What follows are calculated maximum zone-centre phonon frequency without LO shift and minimum optical phonon frequency for 14 crystals of two elements. I did the calculations in UPET 0.3.1 at the PET-OMat-S level.

| crystal | max. phonon at Γ, no LO shift (cm⁻¹) | min. optical phonon at Γ (cm⁻¹) |
|---|---|---|
| SrP6 (Pm-3m) | 555.5 | -128 |
| NaSi5 (P-42_1m) | 506.1 | 75 |
| Si9Sn (R3m) | 494.4 | 55 |
| FeP2 (Pnnm) | 491.1 | 204 |
| Si3Sn (P-3m1) | 459.1 | 48 |
| SiSn (Fmmm) | 404.1 | 75 |
| Li3Sb (P4/mmm) | 374.4 | 207 |
| V2Se5 (Pbam) | 302.5 | 24 |
| CoCu (Cmmm) | 267.0 | -71 |
| NiPt2 (fluorite) | 258.8 | 126 |
| Ni5Ag2 (C2/m) | 258.5 | 84 |
| Zn7Cu3 (C2) | 224.6 | 86 |
| Hf4Tl3 (P6/mmm) | 210.1 | 40 |
| Ta8Co (I4/mmm) | 166.6 | 84 |

The spread in minimum optical phonon frequency is set by Li3Sb, at 207 cm⁻¹, and SrP6, at -128 cm⁻¹. I looked for a trend between maximum zone-centre phonon frequency without LO shift and minimum optical phonon frequency, but the values look scattered. I find almost equal maximum zone-centre phonon frequencies without LO shift for Si9Sn and FeP2, 494.4 cm⁻¹ and 491.1 cm⁻¹, yet the minimum optical phonon frequency is 55 cm⁻¹ for one and 204 cm⁻¹ for the other.

If you see a negative frequency in the table, please read it as an imaginary one. I take that as a sign that the structure is not stable in this form.